For each of 11 crystals of three elements the table gives band gap and mean nearest-neighbour distance from rev-vdW-DF2 calculations run in VASP 6.6.1.

```
crystal,band gap (eV),mean nearest-neighbour distance (Å)
Hf4Se3S5 (Cm),0.63,2.565
Zn3H4O5 (P-3m1),1.75,1.361
MgGe3O4 (I4mm),1.82,2.018
Ga4Se3S (Cm),0.85,2.431
TaNbS4 (P1),0.00,2.466
W2SeS3 (Imm2),0.95,2.437
GePb6C5 (P3m1),0.00,2.350
NbI2Cl2 (Immm),0.88,2.532
AlPbTe (R-3m),0.00,2.739
GaIn5As6 (P31m),0.00,2.584
TiInNi2 (Heusler),0.00,2.634
```

Close in mean nearest-neighbour distance (2.431 Å, 2.466 Å), Ga4Se3S and TaNbS4 are clearly apart in band gap (0.85 eV, 0.00 eV). Sorting by mean nearest-neighbour distance roughly reverses the order by band gap, with smaller band gaps mostly among crystals of larger mean nearest-neighbour distance. The tendency fails for NbI2Cl2 compared with GePb6C5. Its mean nearest-neighbour distance is larger (2.532 Å against 2.350 Å), but its band gap is larger (0.88 eV against 0.00 eV). Compared with TaNbS4, Hf4Se3S5 too combines a larger mean nearest-neighbour distance (2.565 Å against 2.466 Å) with a larger band gap (0.63 eV against 0.00 eV).